Below you will find 8 crystals that contain germanium. Their band gaps were calculated with HSE03, and VASP 6.6.1 was the program used. These calculations start from structures that had already been relaxed with LDA. Unlike the other columns, the mean atomic mass comes from the formula alone, not from the calculations.

\begin{tabular}{lrr}
\hline
crystal & mean atomic mass (u) & band gap (eV) \\
\hline
HfGeO4 (Pc) & 53 & 5.5 \\
GeSe (rock salt) & 76 & 0.2 \\
GeSeS (Pc) & 61 & 2.1 \\
KGe3P3 (Pmc2\_1) & 50 & 1.4 \\
GeSeS (I2\_12\_12\_1) & 61 & 2.1 \\
GeO2 (I4\_1/amd) & 35 & 4.4 \\
Si2GeN4 (P2\_1/m) & 26 & 5.1 \\
Si2GeO6 (C222) & 25 & 6.4 \\
\hline
\end{tabular}

Among these crystals, Si2GeO6 has the largest band gap (6.4 eV). The smallest value, 0.2 eV, is found for GeSe. As a general pattern, the band gap tends to be smaller where the mean atomic mass is higher. Some crystals may not follow it. Exceptions do occur, such as HfGeO4 compared with GeO2. With 53 u against 35 u, HfGeO4 has the higher mean atomic mass, but its band gap (5.5 eV) is larger than that of GeO2 (4.4 eV).